**Calculated electron affinity, ionisation energy and band gap of films that contain tellurium**

Calculations with PBE in SIESTA 5.4.2 were carried out for 11 films that contain tellurium. The table gives the resulting electron affinity, ionisation energy and band gap. Prior to these calculations, all structures were relaxed with PBEsol.

| crystal | crystal structure | film | electron affinity (eV) | ionisation energy (eV) | band gap (eV) |
|---|---|---|---|---|---|
| MgTe(10-10) | wurtzite | 15.8 Å | 3.209 | 5.8 | 2.626 |
| BaTe(110) | rock salt | 9.8 Å | 1.575 | 3.6 | 2.063 |
| MgCd3Te2S2(11-20) | R3m | 6.5 Å | 3.610 | 5.5 | 1.912 |
| Zn2HgTe2Se(11-20) | P3m1 | 6.4 Å | 3.387 | 5.1 | 1.738 |
| Zn5Te2S3(100) | C2 | 17.8 Å | 3.953 | 5.2 | 1.263 |
| AlCuTe2(11-20) | P3m1 | 8.5 Å | 4.109 | 5.1 | 0.985 |
| MnCdTe2(11-20) | P3m1 | 4.5 Å | 3.996 | 5.0 | 0.959 |
| NbBiTe4(100) | Pmn2_1 | 7.6 Å | 4.327 | 4.7 | 0.342 |
| BaHfTe3(100) | Pnma | 4.0 Å | 4.095 | 4.4 | 0.286 |
| KMo3Te3(0001) | P6_3/m | 9.1 Å | 3.965 | 4.2 | 0.210 |
| Mn3Cd2Te5(11-20) | R3m | 9.0 Å | 4.437 | 4.6 | 0.151 |

No crystal in the table exceeds the electron affinity of Mn3Cd2Te5(11-20), which is 4.437 eV, and none falls below that of BaTe(110), which is 1.575 eV. As a rule, the crystals whose band gap is larger are those whose electron affinity is smaller. The tendency is not without exceptions. Not every pair follows the trend, however. AlCuTe2(11-20) has a larger band gap than KMo3Te3(0001), with 0.985 eV compared with 0.210 eV, but its electron affinity of 4.109 eV is larger than the 3.965 eV of KMo3Te3(0001).